I calculated maximum atomic spin moments for 13 crystals of three elements with PBE+D2, using Quantum ESPRESSO. The results are collected in the table below. Before these calculations, I had relaxed the crystal structures with PBE. The column with the mean atomic mass comes from the formulas, not from the calculations.

| crystal | mean atomic mass (u) | max. spin moment of an atom (μB) |
|---|---|---|
| Mn2TeSe (R3m) | 79.1 | 4.30 |
| MnZnS2 (P3m1) | 46.1 | 4.17 |
| Mn2TeS (P-6m2) | 67.4 | 3.89 |
| Mn4S3O3 (R32) | 36.4 | 3.61 |
| MnCo2Sb (Heusler) | 73.6 | 3.42 |
| MnIn2Ni (P4/mmm) | 85.8 | 3.35 |
| AlFeF5 (Immm) | 25.4 | 3.34 |
| Fe2Co3Cu3 (P4mm) | 59.9 | 2.74 |
| CaMnSi (P4/nmm) | 41.0 | 2.05 |
| Co3Ni3Pd2 (Pm) | 70.7 | 1.94 |
| YCo4Si (P-6m2) | 58.8 | 1.50 |
| AlCoCu (Pm) | 49.8 | 1.13 |
| VCo4Mo (C2/m) | 63.8 | 1.07 |

I find the largest maximum atomic spin moment for Mn2TeSe (4.30 μB) and the smallest for VCo4Mo (1.07 μB). Comparing the maximum atomic spin moment with the mean atomic mass, I find no consistent pattern. Averaged over the 7 crystals that contain manganese, the maximum atomic spin moment is 3.54 μB, against 1.95 μB for the remaining ones. The maximum atomic spin moment hardly separates MnIn2Ni from AlFeF5 (3.35 μB against 3.34 μB). The mean atomic mass, however, does: 85.8 u for MnIn2Ni, 25.4 u for AlFeF5.